A survey of maximum gap near the Fermi level and defect formation energy in magnesium interstitials

For 9 magnesium interstitials, we collect here the maximum gap near the Fermi level and defect formation energy as calculated with PBEsol using VASP 6.6.1.

```
crystal     crystal structure                                                                       defect  max. gap near the Fermi level (eV)  defect formation energy (eV)
MgZnCd4Se6                 Cm                                            Mg interstitial, cell of 37 atoms                                 0.6                         0.350
Mg2Zn2SeS3               P3m1                                            Mg interstitial, cell of 33 atoms                                 0.6                         1.073
MgCdTe2                  P3m1                                            Mg interstitial, cell of 37 atoms                                 0.7                         0.612
MgAl2Se2S2             I4_1md                                            Mg interstitial, cell of 29 atoms                                 0.9                         1.468
CaMgTe2                  P3m1  Mg interstitial, +1.2% biaxial strain in the (0001) plane, cell of 37 atoms                                 1.2                         1.133
RbMgH3       cubic perovskite                                            Mg interstitial, cell of 41 atoms                                 1.5                         4.926
MgSe                 wurtzite                                            Mg interstitial, cell of 37 atoms                                 2.0                         2.506
MgZnGe2O6                  R3                                            Mg interstitial, cell of 41 atoms                                 2.5                         1.938
MgS                  wurtzite  Mg interstitial, +1.6% biaxial strain in the (0001) plane, cell of 37 atoms                                 2.6                         6.076
```

Looking down the table, the crystals with a larger maximum gap near the Fermi level mostly show a higher defect formation energy as well. The Mg interstitial in MgZnGe2O6 does not fit this tendency: its maximum gap near the Fermi level is larger than that of the Mg interstitial in RbMgH3 (2.5 eV against 1.5 eV), yet its defect formation energy is lower (1.938 eV against 4.926 eV). All defects considered here are neutral. Their energies are for atoms exchanged with the pure elements.